The table below lists the density of states at the Fermi level and density of states near the Fermi level of 14 crystals that contain oxygen, all calculated with PBEsol in VASP.

| crystal | DOS at the Fermi level (states/eV per atom) | DOS within 0.2 eV of the Fermi level (states/eV per atom) |
|---|---|---|
| GeO2 (fluorite) | 0.03 | 0.1 |
| MnO2 (rutile) | 0.14 | 0.2 |
| LiWO2 (R-3m) | 0.21 | 0.2 |
| SrNbO3 (Imma) | 0.27 | 0.3 |
| ZrNbGe2O6 (P4/mmm) | 0.40 | 0.4 |
| In2O (Pn-3m) | 0.49 | 0.5 |
| CoAsO3 (P4mm) | 0.51 | 0.5 |
| PtO2 (rutile) | 0.52 | 0.5 |
| SrHf3O6 (P4/mmm) | 0.54 | 0.5 |
| SrSc2NbO6 (R32) | 0.57 | 0.5 |
| SrZr3O6 (P4/mmm) | 0.57 | 0.5 |
| RuO2 (rutile) | 0.57 | 0.6 |
| CdCu3O4 (Pm) | 0.62 | 0.7 |
| RuO2 (I4_1/amd) | 0.71 | 0.7 |

As a general pattern, the density of states at the Fermi level tends to be higher where the density of states near the Fermi level is higher. Some crystals may not follow it. Among these crystals, RuO2 (I4_1/amd) has the highest density of states at the Fermi level (0.71 states/eV per atom). The lowest value, 0.03 states/eV per atom, is found for GeO2.